## Crystals that contain strontium, calculated density of states near the Fermi level and Fermi velocity

Each row gives density of states near the Fermi level and Fermi velocity for one of 8 crystals that contain strontium. The values come from PBE calculations in GPAW 26.7.0. The crystal structures were relaxed beforehand with PBEsol.

\begin{tabular}{lrrr}
\hline
crystal & structure & DOS within 0.2 eV of the Fermi level (states/eV per atom) & mean Fermi velocity (×10⁵ m/s) \\
\hline
SrCa & CsCl type & 1.528 & 2.476 \\
SrCa & R-3m & 1.282 & 2.872 \\
SrCa & Pmma & 1.237 & 2.362 \\
BaSr & Cmmm & 1.109 & 3.306 \\
SrFeO2 & P4/mmm & 0.483 & 3.529 \\
SrHfBr2 & P-3m1 & 0.463 & 3.132 \\
SrPb & Cmcm & 0.437 & 4.484 \\
Sr2N & R-3m & 0.326 & 4.593 \\
\hline
\end{tabular}

SrCa (CsCl type) and Sr2N mark the two ends of the density of states near the Fermi level range. The value is 1.528 states/eV per atom for SrCa (CsCl type) and 0.326 states/eV per atom for Sr2N. In most cases, the crystal with the higher density of states near the Fermi level has the lower Fermi velocity. SrCa (CsCl type) and SrCa (Pmma) go against this tendency. SrCa (CsCl type) has the higher density of states near the Fermi level of the two (1.528 states/eV per atom against 1.237 states/eV per atom). Yet its Fermi velocity is higher: 2.476 ×10⁵ m/s against 2.362 ×10⁵ m/s. The mean density of states near the Fermi level is 1.349 states/eV per atom for crystals that contain calcium, of which there are 3. For the rest it is 0.564 states/eV per atom.